The following table reports calculated values of the maximum zone-centre phonon frequency without LO shift, bulk modulus, Young's modulus and minimum optical phonon frequency for 19 crystals that contain phosphorus, obtained at the PET-OMAD-S level in UPET.

| crystal | structure | max. phonon at Γ, no LO shift (cm⁻¹) | bulk modulus (GPa) | Young's modulus (GPa) | min. optical phonon at Γ (cm⁻¹) |
|---|---|---|---|---|---|
| Al2GaAsP2 | I-4m2 | 430.54 | 76 | 103 | 87.91 |
| Ga2InP3 | I-4m2 | 347.50 | 72 | 94 | 65.82 |
| Ta2NbP3 | P-6m2 | 396.82 | 190 | 273 | 120.92 |
| Al6Sb3AsP2 | Pmm2 | 402.94 | 63 | 82 | 49.77 |
| Ca4P2O | I4/mmm | 461.10 | 64 | 111 | 103.40 |
| Sc4Cu2AsPSe4 | C222 | 338.07 | 66 | 23 | 23.55 |
| Cd6As3P | R-3m | 230.93 | 59 | 44 | -56.53 |
| AlIn3Sb3P | P3m1 | 307.58 | 47 | 57 | 28.94 |
| Re3P2S3 | P-62m | 411.68 | 189 | 182 | 74.22 |
| SrP | P-62m | 417.97 | 46 | 69 | 97.79 |
| Ga5InP6 | P3m1 | 374.08 | 75 | 102 | 39.38 |
| Sn3P4 | P6_3/m | 372.12 | 38 | 39 | -107.02 |
| InBPN | R3m | 922.86 | 131 | 166 | 134.63 |
| Sc2PC2 | I4/mmm | 930.95 | 147 | 175 | -296.38 |
| Al2InAsP2 | Cm | 431.48 | 72 | 90 | 72.56 |
| Al3InP4 | P-4m2 | 448.09 | 78 | 97 | 69.12 |
| TaNbAsP | Cm | 394.90 | 177 | 236 | 91.92 |
| GaSbP6 | R3m | 389.51 | 53 | 82 | 86.34 |
| AlGa4P5 | R3m | 442.95 | 79 | 112 | 53.13 |

The bulk modulus spans the range from 38 GPa for Sn3P4 to 190 GPa for Ta2NbP3. On the whole, the bulk modulus and the Young's modulus rise together: where the bulk modulus is higher, the Young's modulus is usually higher too. One departure from the trend concerns Sc4Cu2AsPSe4 and SrP. Although the bulk modulus of Sc4Cu2AsPSe4 is higher, at 66 GPa compared with 46 GPa, its Young's modulus is lower, 23 GPa against 69 GPa. A further exception is found in Al3InP4 and Ca4P2O: Al3InP4 has the higher bulk modulus (78 GPa against 64 GPa), yet its Young's modulus of 97 GPa is lower than the 111 GPa of Ca4P2O. Imaginary phonon frequencies appear in the table with a negative sign. Wherever they occur, the structure in its present form is not stable. Calculations of this kind do not show whether all of these crystals can be made, and some of them exist only on paper.